For 13 crystals of space group I-4 that contain oxygen, the table reports the lattice parameter a and density as calculated with WC in SIESTA.

\begin{tabular}{lrr}
\hline
crystal & a (Å) & density (g/cm³) \\
\hline
LiGePO4 & 5.13 & 3.06 \\
SiGeO4 & 4.86 & 3.12 \\
LiAlGeO4 & 4.60 & 3.28 \\
LiGeBO4 & 4.54 & 3.61 \\
K2BaGeO4 & 5.96 & 3.70 \\
Zr2TiSiO8 & 4.86 & 5.21 \\
ZrTi2SnO8 & 4.95 & 5.57 \\
Zr2SiGeO8 & 4.82 & 5.60 \\
Zr2TiGeO8 & 4.93 & 5.63 \\
Zr2TiNbO8 & 5.01 & 5.76 \\
Zr2HfTiO8 & 5.02 & 6.81 \\
ZrHf2TiO8 & 5.01 & 7.97 \\
Hf2SiGeO8 & 4.79 & 8.12 \\
\hline
\end{tabular}

No crystal here exceeds K2BaGeO4 in lattice parameter a (5.96 Å), and none falls below LiGeBO4 (4.54 Å). The lattice parameter a and the density show no clear relation in this table. With lattice parameters a of 4.86 Å and 4.82 Å, SiGeO4 and Zr2SiGeO8 are close in lattice parameter a. Their densities, 3.12 g/cm³ and 5.60 g/cm³, are not.